## Computed densities of states near the Fermi level of selected crystals that contain titanium

This table lists the densities of states near the Fermi level of 10 crystals that contain titanium, calculated with HISS+SOC in the unnamed code. The mean atomic mass is not a calculated result. It follows directly from the chemical formula.

```
crystal           mean atomic mass (u)  DOS within 0.2 eV of the Fermi level (states/eV per atom)
Ti3MoN4 (P-6m2)                     37                                                       0.27
TiV2C (Cmcm)                        40                                                       0.44
TiNiSi2 (Pmn2_1)                    41                                                       0.18
HfTi2NiSi4 (Pm)                     56                                                       0.37
ZrHfTi2Si4 (Pm)                     60                                                       0.14
HfTi2MoSi4 (Pm)                     60                                                       0.34
TiTaAlC (P6_3mc)                    67                                                       0.26
HfTi2WSi4 (Pm)                      71                                                       0.35
TiTaN (P4/nmm)                      81                                                       0.38
TiMo7 (P4/mmm)                      90                                                       0.36
```

Of the crystals listed, TiV2C has the highest density of states near the Fermi level (0.44 states/eV per atom) and ZrHfTi2Si4 the lowest (0.14 states/eV per atom). The values of the mean atomic mass and of the density of states near the Fermi level appear unrelated across these crystals.